# Density of states near the Fermi level and work function across films that contain nickel

Tabulated are calculated density of states near the Fermi level and work function (PBEsol, GPAW) for 11 films that contain nickel. All crystal structures had been relaxed with PBE prior to these calculations.

```
crystal           crystal structure                     film  DOS within 0.2 eV of the Fermi level (states/eV per atom)  work function (eV)
CoNiSi2(010)                 Pmn2_1                   15.6 Å                                                        0.6                4.97
Co2NiSiGe(11-20)              P-6m2                    7.6 Å                                                        1.1                4.87
Ni2Au3(111)                       –  12 Å, Ni at the surface                                                        1.5                4.87
Ni3CuPt2(110)                     –  12 Å, Cu at the surface                                                        1.5                4.80
AlNi2As(100)                 Pmn2_1                    7.0 Å                                                        0.5                4.72
LiCdNi2P2(100)                    –   8 Å, Cd at the surface                                                        0.6                4.63
Mn2NiAu(110)                 P4/mmm                    8.3 Å                                                        0.5                4.57
InNi2Sb(100)                 Pmn2_1                    7.6 Å                                                        0.5                4.47
NiPdGe2(100)                 Pmn2_1                    5.3 Å                                                        0.5                4.46
HfNiSi2(100)                 Pmn2_1                    7.7 Å                                                        0.4                4.23
Al2Ni(001)                        –  12 Å, Al at the surface                                                        0.5                4.13
```

The work function ranges from 4.13 eV for Al2Ni(001) to 4.97 eV for CoNiSi2(010). Where the density of states near the Fermi level is higher, the work function is usually larger too. One departure: Ni3CuPt2(110) exceeds CoNiSi2(010) in density of states near the Fermi level (1.5 states/eV per atom against 0.6 states/eV per atom), while its work function of 4.80 eV is smaller than the 4.97 eV of CoNiSi2(010).